Below are 15 bismuth-doped crystals that contain carbon with their substitution energy and distance to the site's neighbours. We computed them with PET-OMat-S, using UPET 0.3.1.

| crystal | crystal structure | defect | substitution energy (eV) | mean distance to neighbours (Å) |
|---|---|---|---|---|
| Si4GeC | P3m1 | Bi-doped, −2% biaxial strain in the (0001) plane, cell of 24 atoms | 2.2 | 2.6256 |
| Si3GeC2 | P3m1 | Bi-doped, cell of 24 atoms | 2.4 | 2.3284 |
| SnGeSiC | P3m1 | Bi-doped, cell of 36 atoms | 1.4 | 2.4678 |
| HfTaCN | Cm | Bi-doped, cell of 24 atoms | 7.3 | 2.4441 |
| SiC | P6_3mc | Bi-doped, cell of 48 atoms | 5.5 | 2.1566 |
| HfC | rock salt | Bi-doped, cell of 32 atoms | 7.7 | 2.4381 |
| Ti4C3N | Pm-3m | Bi-doped, cell of 32 atoms | 9.0 | 2.3105 |
| Hf2SiC | Pmn2_1 | Bi-doped, cell of 32 atoms | 1.0 | 3.0280 |
| TiTaCN | R3m | Bi-doped, cell of 28 atoms | 7.2 | 2.3867 |
| ZrC | rock salt | Bi-doped, cell of 32 atoms | 7.2 | 2.4753 |
| Ta3CN2 | Amm2 | Bi-doped, cell of 36 atoms | 7.4 | 2.4042 |
| Ti3MoCN3 | Amm2 | Bi-doped, cell of 32 atoms | 5.4 | 2.3371 |
| SiSnC2 | R3m | Bi-doped, cell of 28 atoms | 1.8 | 2.2241 |
| HfTi3C3N | R3m | Bi-doped, cell of 32 atoms | 8.1 | 2.3993 |
| Si4SnC5 | P3m1 | Bi-doped, cell of 40 atoms | 2.4 | 2.1872 |

Across the table, the substitution energy ranges from 1.0 eV for Bi-doped Hf2SiC to 9.0 eV for Bi-doped Ti4C3N. The substitution energy and the distance to the site's neighbours show no clear relation in this table. The 7 crystals that contain silicon have a mean substitution energy of 2.4 eV. For the others, the mean is 7.4 eV.

The defects are neutral. Their energies are for atoms exchanged with the pure elements.